The calculations used PET-OMAD-S in UPET and cover 14 crystals that contain tellurium. For each, the table gives the Young's modulus and formation energy.

| crystal | structure | Young's modulus (GPa) | formation energy (eV/atom) |
|---|---|---|---|
| Cs2TeBr3Cl3 | Fmm2 | 14.3 | −1.30 |
| MgGeTeSe | P4/mmm | 86.4 | −0.59 |
| Mg2ZnHgTe3Se | Pm | 36.4 | −0.56 |
| Cd8TeSe4S3 | R3m | 39.3 | −0.55 |
| Zn2Cd2TeSe3 | Cm | 49.7 | −0.52 |
| Zn5CdTe3Se3 | Cm | 60.2 | −0.51 |
| MgZnHgTe3 | Imm2 | 37.2 | −0.44 |
| MgSn2Pb3Te6 | C2/m | 58.4 | −0.41 |
| Cd4HgTe3Se2 | Imm2 | 37.8 | −0.39 |
| In2TeS | R-3m | 47.2 | −0.35 |
| Pd2PtSnTe4 | P-1 | 47.6 | −0.26 |
| CdHg4Te4Se | R3m | 32.6 | −0.19 |
| Ge3SnTe4 | C2/m | 74.0 | −0.14 |
| BeHg4Te4Se | R3m | 36.1 | −0.14 |

The formation energy does not follow the Young's modulus in any clear way here.